The table lists the volume per atom, shear modulus and density of 16 crystals that contain nitrogen, calculated with PET-OMat-S in UPET. Unlike the other columns, the mean atomic mass is fixed by the formula and was not calculated.

| crystal | volume per atom (Å³) | shear modulus (GPa) | mean atomic mass (u) | density (g/cm³) |
|---|---|---|---|---|
| HfW5N6 (C2/m) | 11.11 | 114.78 | 98 | 14.7 |
| Ta2Nb2CN2 (Pmm2) | 12.27 | 158.24 | 84 | 11.4 |
| AlW3Mo2N6 (Cm) | 10.01 | 200.69 | 71 | 11.8 |
| TaNb3N4 (Pmm2) | 11.07 | 216.94 | 64 | 9.7 |
| ZrHf2Ti2N5 (R3m) | 10.96 | 144.53 | 61 | 9.3 |
| HfTi3N2 (Amm2) | 13.24 | 108.93 | 58 | 7.3 |
| ZrMoCN (P3m1) | 11.18 | 132.46 | 53 | 7.9 |
| Zr5SiN8 (F-43m) | 12.87 | 93.48 | 43 | 5.5 |
| Y2AlN3 (Immm) | 12.87 | 89.73 | 41 | 5.3 |
| Al5Ga2InAs2N6 (Imm2) | 14.14 | 59.61 | 39 | 4.6 |
| YSc2N3 (C2/m) | 12.61 | 133.77 | 37 | 4.8 |
| YSc2AlN4 (Cmmm) | 11.58 | 119.31 | 33 | 4.7 |
| ScTiN2 (P4mm) | 10.51 | 160.37 | 30 | 4.8 |
| YScAl3N5 (Cm) | 10.46 | 116.87 | 28 | 4.5 |
| Al4GaN5 (R3m) | 10.87 | 120.61 | 25 | 3.8 |
| Al8SiCS2N4 (Amm2) | 14.06 | 68.97 | 24 | 2.8 |

Crystals with a higher shear modulus generally have a smaller volume per atom, though not without exception. The tendency does not hold for Ta2Nb2CN2 and YScAl3N5. Although Ta2Nb2CN2 has a higher shear modulus (158.24 GPa, against 116.87 GPa for YScAl3N5), its volume per atom of 12.27 Å³ is larger than the 10.46 Å³ of YScAl3N5.